## Computed volume per atom and minimum direct gap of crystals that contain aluminium

The table lists 12 crystals that contain aluminium with their volume per atom and minimum direct gap, calculated with PBE+D3(BJ) in the unnamed plane-wave code.

| crystal | structure | volume per atom (Å³) | minimum direct gap (eV) |
|---|---|---|---|
| Al2O3 | R-3 | 9.0 | 5.90 |
| MgAl2H8 | P-3m1 | 12.1 | 4.93 |
| AlBiO3 | R-3 | 13.9 | 3.26 |
| GaAlN2 | P-4m2 | 11.0 | 2.79 |
| AlB5N6 | P-6m2 | 10.2 | 2.66 |
| AlBN2 | Amm2 | 11.6 | 2.64 |
| Al2PBrCl2 | P2/m | 26.3 | 1.93 |
| AlCuCl4 | P2/m | 20.8 | 1.85 |
| AlB3P2N2 | Imm2 | 14.0 | 1.67 |
| Al6Se5S | Cm | 24.0 | 1.56 |
| AlB3P4 | Imm2 | 17.0 | 0.90 |
| Al2GaIn9Te3Se9 | P31m | 29.8 | 0.52 |

A larger minimum direct gap tends to go with a smaller volume per atom in this table. The tendency does not hold for MgAl2H8 and AlB5N6. Although MgAl2H8 has the larger minimum direct gap, 4.93 eV compared with 2.66 eV, its volume per atom of 12.1 Å³ is larger than the 10.2 Å³ of AlB5N6. The largest volume per atom belongs to Al2GaIn9Te3Se9, at 29.8 Å³. The smallest belongs to Al2O3, at 9.0 Å³.